Crystals that contain cadmium: band gap and effective electron mass

For this report, 6 crystals that contain cadmium were studied. Their band gap and effective electron mass, as calculated with PBE+D4 in CP2K, are shown in the table. Before these calculations, the crystal structures were relaxed with PBE, which is another method.

```
crystal     structure  band gap (eV)  electron mass (mₑ)
Cd3Br4F2       I4/mmm           1.68               0.258
Zn4CdS5         I-4m2           1.66               0.157
Mg2Zn3CdO6         C2           1.07               0.196
Zn7CdTe8          R3m           0.88               0.075
MgZn3Cd2O6         C2           0.52               0.115
Cd5Te2S3        I-4m2           0.43               0.065
```

Crystals with a larger band gap mostly have a larger effective electron mass as well, although this is a tendency and not a strict rule. Zn4CdS5 and Mg2Zn3CdO6 go against this tendency. Zn4CdS5 has the larger band gap of the two (1.66 eV against 1.07 eV), but its effective electron mass (0.157 mₑ) is smaller than that of Mg2Zn3CdO6 (0.196 mₑ). The effective electron mass of Cd3Br4F2 is 0.258 mₑ and that of Zn4CdS5 is 0.157 mₑ, a clear difference, even though their band gap is nearly the same (1.68 eV and 1.66 eV).